For 15 crystals of four elements, the bulk modulus, minimum optical phonon frequency and longitudinal speed of sound were calculated with PET-OMat-S using UPET, and the results are collected in the table below.

\begin{tabular}{lrrrr}
\hline
crystal & structure & bulk modulus (GPa) & min. optical phonon at Γ (cm⁻¹) & longitudinal speed of sound (km/s) \\
\hline
Hf3Ti2WN6 & Pm & 266 & 90.2 & 6.2 \\
FeCo2NiB2 & Cm & 254 & 125.8 & 7.1 \\
Ti2NiPtSi2 & Pmn2\_1 & 176 & 92.3 & 6.1 \\
TiNbCoSi2 & I-4m2 & 170 & 82.6 & 6.7 \\
CaMgFe4O8 & R3m & 142 & 119.3 & 7.5 \\
ScMn2BiO6 & R3 & 126 & 121.2 & 5.7 \\
Na2CoSiO4 & C2/m & 121 & 174.7 & 7.5 \\
Al2NiCu2Ag3 & Amm2 & 117 & 54.6 & 4.4 \\
TiAlInCu & P4mm & 101 & 96.5 & 5.1 \\
ScZn2CuSe4 & I-42m & 57 & 61.9 & 4.1 \\
NiAgAsBr & R3m & 55 & 46.5 & 3.3 \\
AlGa3BiAs3 & Pm & 51 & 36.0 & 4.2 \\
Ba3Sr3Zn2N6 & P-6 & 49 & 71.1 & 4.2 \\
Li2InPTe & P4/mmm & 39 & 45.2 & 3.7 \\
SrAlGaS4 & P4/nbm & 34 & 55.2 & 4.5 \\
\hline
\end{tabular}

Of the crystals listed, Hf3Ti2WN6 has the highest bulk modulus (266 GPa) and SrAlGaS4 the lowest (34 GPa). As a rule, though not in every case, the bulk modulus is higher where the longitudinal speed of sound is higher.

The tendency does not hold for Na2CoSiO4 and Ti2NiPtSi2. The longitudinal speed of sound is 7.5 km/s for Na2CoSiO4 and 6.1 km/s for Ti2NiPtSi2, while the bulk modulus is 121 GPa and 176 GPa respectively, so the bulk modulus of Na2CoSiO4 is lower. The comparison of SrAlGaS4 with ScZn2CuSe4 also runs counter to the trend. With 4.5 km/s, SrAlGaS4 has the higher longitudinal speed of sound (the value for ScZn2CuSe4 is 4.1 km/s), but its bulk modulus of 34 GPa is lower than the 57 GPa obtained for ScZn2CuSe4. For the 4 entries that contain titanium, the mean bulk modulus comes to 178 GPa. For all other entries it is 95 GPa.